We calculated the band gap and formation energy of 9 crystals of space group P2_1/m with PBE+D3(BJ), using Quantum ESPRESSO 7.5. The results are collected in the table.

| crystal | band gap (eV) | formation energy (eV/atom) |
|---|---|---|
| CdPbO2 | 0.854 | −0.93 |
| Ga4O3 | 0.000 | −1.08 |
| CuSO3 | 0.471 | −0.55 |
| BiSbTe2Se | 0.000 | −0.24 |
| Tl4O3 | 0.678 | −0.63 |
| CdBiClO2 | 2.966 | −1.26 |
| Al4O3 | 0.000 | −1.85 |
| SbP2 | 0.000 | 0.14 |
| In4O3 | 0.000 | −0.98 |

- Across the table, the formation energy gave no clear indication of the band gap.
- In the series Al4O3 −1.85 eV/atom, Ga4O3 −1.08 eV/atom, In4O3 −0.98 eV/atom, Tl4O3 −0.63 eV/atom, where one element moved down its group, the formation energy increased at every step.
- At the top of the range for formation energy was SbP2 with 0.14 eV/atom. At the bottom was Al4O3 with −1.85 eV/atom.

As a rule, PBE+D3(BJ) band gaps are smaller than measured ones.